**Density, formation energy and lattice parameter a of crystals of space group P3m1 that contain bromine**

Calculation setup: PET-OMAD-S, code UPET 0.3.1. The table gives density, formation energy and lattice parameter a for 7 crystals of space group P3m1 that contain bromine. Mean atomic mass is fixed by composition and is listed for reference, not as a result.

```
crystal,density (g/cm³),formation energy (eV/atom),mean atomic mass (u),a (Å)
K3Br2Cl,2.576,-1.855,52.09,4.43
Zn2Hg2P2BrCl,6.064,-0.300,88.66,4.00
Sr2IBr2Cl,3.033,-2.024,82.90,5.11
Cu2AuBr3,6.644,-0.150,93.96,3.95
Cu2AsBr,5.921,0.017,70.48,3.55
Zn2Hg2Sb2BrCl,6.163,-0.210,111.35,4.42
Zn2Hg2As2BrCl,6.322,-0.272,99.64,4.15
```

Of all entries, Sr2IBr2Cl has the largest lattice parameter a, at 5.11 Å. Cu2AsBr has the smallest, at 3.55 Å. As lattice parameter a goes up, formation energy mostly goes down: entries with a larger lattice parameter a usually show a lower formation energy. The tendency breaks for Zn2Hg2Sb2BrCl and Zn2Hg2P2BrCl. Although the lattice parameter a of Zn2Hg2Sb2BrCl (4.42 Å) is larger than that of Zn2Hg2P2BrCl (4.00 Å), the formation energy of Zn2Hg2Sb2BrCl (-0.210 eV/atom) is higher than that of Zn2Hg2P2BrCl (-0.300 eV/atom).